Listed here are 11 point defects in crystals that contain aluminium together with their maximum gap near the Fermi level and maximum atomic spin moment. The values come from PBE calculations run in GPAW.

```
crystal    crystal structure                                                                                defect  max. gap near the Fermi level (eV)  max. spin moment of an atom (μB)
Al3GaP4                P-43m                                                      P interstitial, cell of 33 atoms                                0.45                             0.114
Al3As2P                   Cm                                                      P interstitial, cell of 37 atoms                                0.64                             0.113
Al3InP4                 Amm2                                                          In vacancy, cell of 31 atoms                                0.79                             0.132
AlP                    I-4m2                                     6.25% Pb, −0.8% biaxial strain in the (001) plane                                1.04                             0.100
CrAl3O6                   R3                                            Al vacancy (site 3 of 3), cell of 39 atoms                                1.13                             2.619
AlGaCu2S4                I-4  Cu vacancy (site 1 of 2), +2.25% biaxial strain in the (001) plane, cell of 31 atoms                                1.24                             0.085
VAl3O6                    R3                                                           V vacancy, cell of 39 atoms                                1.44                             0.971
ScAl4InN6                 Cm                                                                              8.33% Cd                                2.14                             0.139
Sc2AlInO6                 R3                                                          In vacancy, cell of 39 atoms                                3.41                             0.333
AlN                 wurtzite                                                            Mg-doped, cell of 36 atoms                                3.84                             0.071
NaAlSi2O6               C2/c                                                          Na vacancy, cell of 39 atoms                                5.33                             0.090
```

No clear trend links the maximum gap near the Fermi level to the maximum atomic spin moment in the data shown. The 4 crystals that contain phosphorus have a mean maximum gap near the Fermi level of 0.73 eV, while the others have a mean of 2.65 eV.